## Maximum atomic spin moment and substitution energy of point defects in crystals that contain selenium

The following table gives calculated values of maximum atomic spin moment and substitution energy for 7 point defects in crystals that contain selenium. All values were obtained with rVV10 in the unnamed plane-wave code.

\begin{tabular}{lrrrr}
\hline
crystal & crystal structure & defect & max. spin moment of an atom (μB) & substitution energy (eV) \\
\hline
WMo2Te4Se2 & P3m1 & P-doped, cell of 63 atoms & 0.2 & 0.4 \\
Pt5Se8S2 & Cm & Cr-doped, cell of 30 atoms & 2.6 & -0.2 \\
InSe & R3m & Ir-doped, cell of 28 atoms & 0.9 & 2.7 \\
WSe2 & P6\_3/mmc & Fe-doped, cell of 24 atoms & 2.0 & 1.8 \\
TaWSe3S & P3m1 & Fe-doped, cell of 24 atoms & 1.9 & 2.0 \\
VSe2 & CdI2 type & I-doped, cell of 27 atoms & 0.9 & -0.2 \\
NbWSe4 & P-6m2 & Fe-doped, cell of 24 atoms & 1.6 & 1.6 \\
\hline
\end{tabular}

The substitution energy and the maximum atomic spin moment show no discernible correlation here.